Calculated maximum zone-centre phonon frequency without LO shift and longitudinal speed of sound of crystals of space group Cm

Below are maximum zone-centre phonon frequency without LO shift and longitudinal speed of sound of 14 crystals of space group Cm, all computed with MACE-MPA-0+D3(BJ) in MACE.

| crystal | max. phonon at Γ, no LO shift (cm⁻¹) | longitudinal speed of sound (km/s) |
|---|---|---|
| Al2SiGeO7 | 1097.79 | 8.5 |
| Al6GaP7 | 451.83 | 7.7 |
| Sc2SiSnO7 | 1003.00 | 6.7 |
| LuAl2InO6 | 771.84 | 6.3 |
| Li3TaNb2O9 | 903.65 | 6.2 |
| LuAlGa2O6 | 806.06 | 5.9 |
| Hf2TiVO8 | 875.46 | 5.6 |
| AlIn3O6 | 690.05 | 5.5 |
| AlGa2InS6 | 370.69 | 5.4 |
| ScAl2InS6 | 427.96 | 5.4 |
| ZrTiPb2O6 | 710.16 | 4.5 |
| CaMg2ZnCd2Se6 | 292.29 | 3.8 |
| MgZnCd2Te4 | 248.91 | 3.4 |
| InCdAgSe3 | 209.54 | 3.3 |

Crystals with a higher longitudinal speed of sound mostly have a higher maximum zone-centre phonon frequency without LO shift as well. Compare Al6GaP7 with Hf2TiVO8. With 7.7 km/s, Al6GaP7 has the higher longitudinal speed of sound (against 5.6 km/s), yet its maximum zone-centre phonon frequency without LO shift of 451.83 cm⁻¹ is lower than the 875.46 cm⁻¹ of Hf2TiVO8. The 8 crystals that contain oxygen have a mean maximum zone-centre phonon frequency without LO shift of 857.25 cm⁻¹. The others average 333.54 cm⁻¹.